### Lattice parameter a and formation energy of crystals of space group R3c

The table below lists lattice parameter a and formation energy for 7 crystals of space group R3c. All values were calculated with AM05 in SIESTA.

```
crystal,a (Å),formation energy (eV/atom)
AlInO3,5.18,-2.26
LuAlO3,5.23,-3.30
AlGaO3,4.92,-2.44
LiTaO3,5.17,-2.75
LuGaO3,5.36,-2.69
GaInO3,5.31,-1.70
ScGaO3,5.20,-2.69
```

At the two ends of the formation energy range sit GaInO3, with -1.70 eV/atom, and LuAlO3, with -3.30 eV/atom. We find no clear connection between the formation energy and the lattice parameter a in this set.